# Table of density of states near the Fermi level, outward shift of the neighbours and defect formation energy for nitrogen vacancies

This table gathers calculated density of states near the Fermi level, outward shift of the neighbours and defect formation energy for 9 nitrogen vacancies. The calculations were done in VASP 6.6.1 with PBE.

| crystal | crystal structure | defect | DOS within 0.4 eV of the Fermi level (states/eV per atom) | mean outward shift of neighbours (Å) | defect formation energy (eV) |
|---|---|---|---|---|---|
| In3SbAsN | P3m1 | N vacancy, cell of 23 atoms | 0.292 | 0.041 | −0.9 |
| TaWN2 | P3m1 | N vacancy (next to 3 Ta and 1 W), +0.8% biaxial strain in the (0001) plane, cell of 31 atoms | 0.479 | 0.184 | 1.3 |
| WMoN2 | Cmce | N vacancy (next to 4 Mo and 2 W), cell of 31 atoms | 0.410 | 0.021 | 1.6 |
| Ti4NbN5 | C2/m | N vacancy (next to 2 Nb and 4 Ti), cell of 29 atoms | 0.453 | 0.056 | 2.1 |
| Ti2CN | R-3m | N vacancy, cell of 27 atoms | 0.304 | 0.083 | 2.3 |
| ZrTiN2 | Amm2 | N vacancy (site 2 of 6), cell of 23 atoms | 0.439 | 0.073 | 2.8 |
| ZrHfTiN3 | P3m1 | N vacancy (next to 3 Hf and 3 Ti), cell of 23 atoms | 0.398 | 0.049 | 3.0 |
| Zr5HfN6 | P-6m2 | N vacancy (site 2 of 3), cell of 35 atoms | 0.301 | 0.042 | 3.1 |
| Ti2N | P4_2/mnm | N vacancy, cell of 23 atoms | 0.640 | 0.028 | 4.3 |

In this table the defect formation energy and the outward shift of the neighbours are not related in any clear way. The outward shift of the neighbours spans from 0.021 Å for the N vacancy in WMoN2 to 0.184 Å for the N vacancy in TaWN2.

Throughout, the defects carry no charge, and the atoms added or removed are exchanged with the pure elements.